The table below lists the band gaps of 8 crystals that contain oxygen, as calculated with HSE06@PBE in GPAW. The geometries entering the workflow had already been relaxed using PBEsol, not the method of the property calculations. While the other values are calculated, the mean atomic mass is simply obtained from the chemical formula.

```
crystal    structure  mean atomic mass (u)  band gap (eV)
BaSnP2O8        C2/m                  37.2          5.871
ZrHfCd2O6         R3                  59.1          4.089
Al3NO3          R-3m                  20.4          5.777
CaWO4         I4_1/a                  48.0          5.861
Li8SnO6       P6_3cm                  18.0          4.065
Sr2MgWO6        I4/m                  47.9          4.849
InSbOF5         C2/m                  43.4          1.325
ZnTeO4         F-43m                  42.8          3.593
```

Within this set of crystals, the band gap does not depend on the mean atomic mass in any evident manner. The crystals InSbOF5 and ZnTeO4 have nearly the same mean atomic mass (43.4 u and 42.8 u) but clearly different values of band gap, 1.325 eV and 3.593 eV respectively. Among all entries, BaSnP2O8 shows the largest band gap and InSbOF5 the smallest band gap, with values of 5.871 eV and 1.325 eV respectively.